## Results for crystals of space group R3m: shear modulus, elastic constant C44, elastic constant C12 and elastic constant C33

Each row gives the calculated shear modulus, elastic constant C44, elastic constant C12 and elastic constant C33 for one of 12 crystals of space group R3m. The calculations used PET-OMat-S+D3(BJ), run in UPET.

| crystal | shear modulus (GPa) | C44 (GPa) | C12 (GPa) | C33 (GPa) |
|---|---|---|---|---|
| Sb2Te2S | 13.57 | 20.7 | -1 | 33.4 |
| HgZnTe2 | 16.05 | 14.6 | 31 | 77.1 |
| Al2Ga2InSb5 | 25.72 | 22.9 | 33 | 97.4 |
| GaInBiAs | 22.50 | 18.9 | 34 | 91.6 |
| Ga7Sb3As4 | 32.38 | 29.5 | 36 | 116.2 |
| AlGaSbAs | 32.80 | 28.2 | 37 | 117.4 |
| Mg5TeSe2S2 | 15.08 | 13.2 | 41 | 77.1 |
| MoTeS | 35.45 | 14.2 | 46 | 95.8 |
| Zn2HgS3 | 26.08 | 23.6 | 50 | 130.0 |
| Hf2AgIrSn2 | 51.07 | 46.2 | 89 | 197.3 |
| Y2Sc2InN5 | 114.96 | 104.8 | 106 | 344.4 |
| Sc2GaIn2N5 | 98.13 | 88.1 | 133 | 344.4 |

Crystals with a higher shear modulus tend to have a higher elastic constant C33 as well. Compare MoTeS and Zn2HgS3. The shear modulus is higher for MoTeS (35.45 GPa) than for Zn2HgS3 (26.08 GPa), while the elastic constant C33 is lower for MoTeS (95.8 GPa) than for Zn2HgS3 (130.0 GPa). For the 4 entries that contain indium, the mean shear modulus comes to 65.33 GPa. For the rest it is 27.81 GPa.